# Crystals that contain zinc: band gaps

Listed: 9 crystals that contain zinc, with their band gaps from DD-PBE0 calculations in VASP 6.6.1. Before these calculations, the structures had been relaxed with r2SCAN. The mean atomic mass is not a calculated result. It follows from the formula.

```
crystal       structure  mean atomic mass (u)  band gap (eV)
Zn2HgS3             R3m                  71.3           1.58
MgZnCd2O4          Amm2                  47.3           2.24
Zn2BeS3             R3m                  39.3           4.18
MgZnCd2Te4         Amm2                 103.1           1.88
TiZn2SnO6            R3                  39.3           4.67
MgZn2S3             R3m                  41.9           3.82
MgTiZnSnO6           R3                  35.2           5.08
ZnS         zinc blende                  48.7           3.39
ZnO            P4_2/mnm                  40.7           2.55
```

Range of the band gap: from 1.58 eV for Zn2HgS3 to 5.08 eV for MgTiZnSnO6. In most cases, the crystal with the higher mean atomic mass has the smaller band gap. MgZnCd2Te4 and Zn2HgS3 go against this. MgZnCd2Te4 has the higher mean atomic mass (103.1 u against 71.3 u), yet its band gap is larger: 1.88 eV against 1.58 eV.